Density of states near the Fermi level and substitution energy of carbon-doped crystals

Calculations with r2SCAN, run in the unnamed plane-wave code, supply the density of states near the Fermi level and substitution energy of the 10 carbon-doped crystals in the table.

| crystal | crystal structure | defect | DOS within 0.4 eV of the Fermi level (states/eV per atom) | substitution energy (eV) |
|---|---|---|---|---|
| TaWN2 | Pmm2 | C-doped, cell of 24 atoms | 0.34 | 0.5 |
| HfP | P6_3/mmc | C-doped, cell of 32 atoms | 0.26 | 0.9 |
| Zr5HfN6 | P2/m | C-doped, cell of 24 atoms | 0.30 | 1.4 |
| HfTi4N5 | R-3m | C-doped, cell of 40 atoms | 0.38 | 1.5 |
| TiN | I4/mmm | C-doped, +0.75% biaxial strain in the (001) plane, cell of 32 atoms | 0.41 | 1.6 |
| ZrHfN | Pmn2_1 | C-doped, cell of 24 atoms | 0.42 | 1.8 |
| Sc3HfN4 | Pm-3m | C-doped, cell of 32 atoms | 0.13 | 2.4 |
| RuO2 | P4_2/mnm | C-doped, cell of 24 atoms | 0.61 | 4.0 |
| Zr4O | R-3 | C-doped, cell of 30 atoms | 0.63 | 4.0 |
| Ta2F | Fmmm | C-doped, cell of 36 atoms | 0.64 | 5.3 |

The table shows a tendency for the density of states near the Fermi level to increase along with the substitution energy. Compare C-doped Sc3HfN4 with C-doped TaWN2: the substitution energy of C-doped Sc3HfN4, 2.4 eV, exceeds that of C-doped TaWN2, 0.5 eV, yet the density of states near the Fermi level of C-doped Sc3HfN4, 0.13 states/eV per atom, is lower than the 0.34 states/eV per atom of C-doped TaWN2. At the top of the range in density of states near the Fermi level stands C-doped Ta2F with 0.64 states/eV per atom. At the bottom stands C-doped Sc3HfN4 with 0.13 states/eV per atom. The defects are neutral, and their energies refer to atoms exchanged with the pure elements.